**Comparing effective hole mass, density and effective electron mass across crystals of four elements**

I calculated the effective hole mass, density and effective electron mass of 6 crystals of four elements with PBE. The program used was VASP. The results are collected in the table. The mean atomic mass column was not calculated. It comes from the formula of each crystal.

```json
[
  {"crystal": "Al5GaInAs7", "structure": "Cm", "hole mass (mₑ)": 0.18, "density (g/cm³)": 4.1, "mean atomic mass (u)": 60.28, "electron mass (mₑ)": 0.08},
  {"crystal": "Li2ZnSi2O6", "structure": "P2", "hole mass (mₑ)": 2.36, "density (g/cm³)": 2.7, "mean atomic mass (u)": 21.04, "electron mass (mₑ)": 0.53},
  {"crystal": "Mg2Zn5Te6S", "structure": "R3m", "hole mass (mₑ)": 0.28, "density (g/cm³)": 4.7, "mean atomic mass (u)": 83.80, "electron mass (mₑ)": 0.16},
  {"crystal": "BaMnSbF", "structure": "P4/nmm", "hole mass (mₑ)": 0.47, "density (g/cm³)": 5.7, "mean atomic mass (u)": 83.26, "electron mass (mₑ)": 3.05},
  {"crystal": "Cs2AgSbI6", "structure": "Fm-3m", "hole mass (mₑ)": 0.33, "density (g/cm³)": 4.7, "mean atomic mass (u)": 125.69, "electron mass (mₑ)": 0.19},
  {"crystal": "Mg2ZnGeO4", "structure": "P4mm", "hole mass (mₑ)": 1.54, "density (g/cm³)": 4.3, "mean atomic mass (u)": 31.33, "electron mass (mₑ)": 0.42}
]
```

Among these crystals, the density is highest for BaMnSbF, with 5.7 g/cm³. It is lowest for Li2ZnSi2O6, with 2.7 g/cm³. The columns for density and mean atomic mass show a trend. The mean atomic mass mostly increases as the density increases. Comparing BaMnSbF and Cs2AgSbI6 shows an exception. The density is higher for BaMnSbF (5.7 g/cm³) than for Cs2AgSbI6 (4.7 g/cm³). The mean atomic mass, however, is lower for BaMnSbF (83.26 u) than for Cs2AgSbI6 (125.69 u). Why is Cs2AgSbI6 less dense than BaMnSbF, even with its heavier atoms? The answer lies in the volume per atom. In Cs2AgSbI6 it is 44.7 Å³. In BaMnSbF it is 24.4 Å³. The larger volume outweighs the extra mass. The mean density differs between two groups. It is 3.9 g/cm³ for the 3 crystals that contain zinc. It is 4.8 g/cm³ for the others. We should note a known trend. PBE tends to overestimate volumes slightly. This makes the densities slightly too low.